### Formation energy, density and mean nearest-neighbour distance of crystals that contain palladium

The table below lists the formation energy, density and mean nearest-neighbour distance of 7 crystals that contain palladium, calculated with LDA in Quantum ESPRESSO 7.5.

```
crystal,structure,formation energy (eV/atom),density (g/cm³),mean nearest-neighbour distance (Å)
PdS2,P6_3/mmc,-0.0527,4.88,2.2095
CoPdRu2Si8,P2/m,-0.3997,5.78,2.3338
Fe2Co2NiPd,Cm,0.0461,9.84,2.4295
Fe3CoNiPd,Amm2,0.0378,9.69,2.4500
CoPd,P4/mmm,0.1041,11.15,2.5853
TaPd,P4/mmm,-0.3459,15.50,2.7607
AuPd,R-3m,-0.0553,16.43,2.7825
```

In this set, a higher density generally comes with a larger mean nearest-neighbour distance, although the relation is not strict. The trend has exceptions. Fe2Co2NiPd has a higher density than Fe3CoNiPd (9.84 g/cm³ against 9.69 g/cm³), yet its mean nearest-neighbour distance, 2.4295 Å, is smaller than that of Fe3CoNiPd, 2.4500 Å. The largest mean nearest-neighbour distance in the table, 2.7825 Å, is found for AuPd. At the other end, PdS2 has the smallest mean nearest-neighbour distance, 2.2095 Å.